Here are 19 films that contain hafnium. For each I give the density of states near the Fermi level, work function and surface energy as I calculated them at the r2SCAN level with the unnamed plane-wave code.

```
crystal          crystal structure    film  DOS within 0.2 eV of the Fermi level (states/eV per atom)  work function (eV)  surface energy (J/m²)
HfB2(10-11)                 P6/mmm  19.2 Å                                                      0.148               4.289                  3.051
HfNbO4(010)                   Pmmn   3.6 Å                                                      0.186               3.286                  0.945
Y4HfN5(110)                   I4/m  10.7 Å                                                      0.259               1.833                  1.856
Hf3TiC2N2(110)                P4mm   4.5 Å                                                      0.321               2.556                  1.782
HfP(11-20)                P6_3/mmc   5.4 Å                                                      0.377               4.059                  1.841
HfNi3(0001)                   R-3m  12.7 Å                                                      0.409               4.597                  2.381
HfTa2NbC4(010)                C2/m   6.3 Å                                                      0.412               3.906                  3.508
HfNb2VC4(11-20)                R3m   6.3 Å                                                      0.421               3.751                  3.218
HfTi2CN2(110)               I4/mmm   4.4 Å                                                      0.466               2.590                  1.588
Zr3HfN4(100)                  Imm2   7.9 Å                                                      0.504               3.887                  2.614
Hf4N3(100)                  I4/mmm   6.7 Å                                                      0.515               2.716                  1.692
Hf2Si(100)                  I4/mcm  13.0 Å                                                      0.556               2.860                  2.778
ZrHfTiN3(11-20)               P3m1   4.7 Å                                                      0.575               3.139                  2.961
HfMoN2(11-20)                P-6m2   8.9 Å                                                      0.581               3.937                  1.591
HfNi2Si2(100)               I4/mmm   9.3 Å                                                      0.642               4.709                  2.418
Hf2In5(100)                 P4/mbm   5.1 Å                                                      0.658               4.261                  1.052
Hf2TaSi2(100)               P4/mbm  10.2 Å                                                      0.663               3.980                  2.798
Hf3Si2(101)                 P4/mbm   9.6 Å                                                      0.729               3.696                  2.486
HfTa2Si6(001)                 C222   6.6 Å                                                      0.747               4.109                  2.487
```

The density of states near the Fermi level ranges from 0.148 states/eV per atom for HfB2(10-11) up to 0.747 states/eV per atom for HfTa2Si6(001). I can't find any clear relation between work function and density of states near the Fermi level in this table.